A table of lattice parameter a, shear modulus and maximum zone-centre phonon frequency without LO shift for crystals of space group Pc that contain silicon

We calculated the lattice parameter a, shear modulus and maximum zone-centre phonon frequency without LO shift of 10 crystals of space group Pc that contain silicon with MACE-MPA-0 in MACE, and the results are listed below.

```
crystal,a (Å),shear modulus (GPa),"max. phonon at Γ, no LO shift (cm⁻¹)"
Zn2SiGeSb4,7.0901,18.33,312.0
Zn2SiGeAs4,6.6068,29.62,362.4
Zn2SiGeP4,6.3191,39.88,421.7
Ti3PdSi4,6.1484,38.31,384.3
Cd2SiSnN4,5.5874,54.01,750.0
SnSiO4,5.5808,28.06,1032.4
BeAg2SiO4,5.1723,38.76,911.2
Zn2SiGeN4,5.1708,100.83,839.4
Mg2SiGeN4,5.1339,90.91,839.5
Na2BeSiO4,5.0310,53.68,976.2
```

If you sort the crystals by lattice parameter a, the maximum zone-centre phonon frequency without LO shift generally falls as you go, if not at every single step. Not every crystal fits, though. SnSiO4 has a larger lattice parameter a than Mg2SiGeN4 (5.5808 Å against 5.1339 Å), yet a higher maximum zone-centre phonon frequency without LO shift (1032.4 cm⁻¹ against 839.5 cm⁻¹). No crystal here goes above the lattice parameter a of Zn2SiGeSb4, which is 7.0901 Å, or below that of Na2BeSiO4, which is 5.0310 Å.